**Crystals of space group Pmm2: mean nearest-neighbour distance, density and formation energy**

Below are calculated values of the mean nearest-neighbour distance, density and formation energy for 10 crystals of space group Pmm2. The method throughout was MACE-MPA-0, run in MACE 0.3.16. The column of mean atomic mass comes from the chemical formula, not from the calculations.

| crystal | mean nearest-neighbour distance (Å) | density (g/cm³) | formation energy (eV/atom) | mean atomic mass (u) |
|---|---|---|---|---|
| ScGe2Bi3Te4Se4 | 2.83 | 6.3 | -0.3207 | 117 |
| KAlTeS | 2.59 | 2.9 | -0.8783 | 56 |
| Pd8SiGe3 | 2.51 | 10.0 | -0.4480 | 91 |
| Ta3NbS10 | 2.37 | 4.6 | -0.6210 | 68 |
| MgCoPI | 2.36 | 4.1 | -0.1995 | 60 |
| Nb2S5 | 2.34 | 3.6 | -0.5591 | 49 |
| K2TaNbO6 | 2.13 | 5.6 | -2.7071 | 45 |
| ZrTi3V2N6 | 2.08 | 6.0 | -1.4838 | 35 |
| GeSn3O8 | 2.00 | 6.5 | -1.7792 | 46 |
| Hf3SiO8 | 1.90 | 8.8 | -3.2809 | 58 |

The mean nearest-neighbour distance is largest for ScGe2Bi3Te4Se4 (2.83 Å) and smallest for Hf3SiO8 (1.90 Å). Where the mean nearest-neighbour distance is larger, the formation energy is mostly higher as well, though not in every case. Compare KAlTeS and MgCoPI. Although KAlTeS has the larger mean nearest-neighbour distance (2.59 Å, with 2.36 Å for MgCoPI), its formation energy is lower, at -0.8783 eV/atom against -0.1995 eV/atom.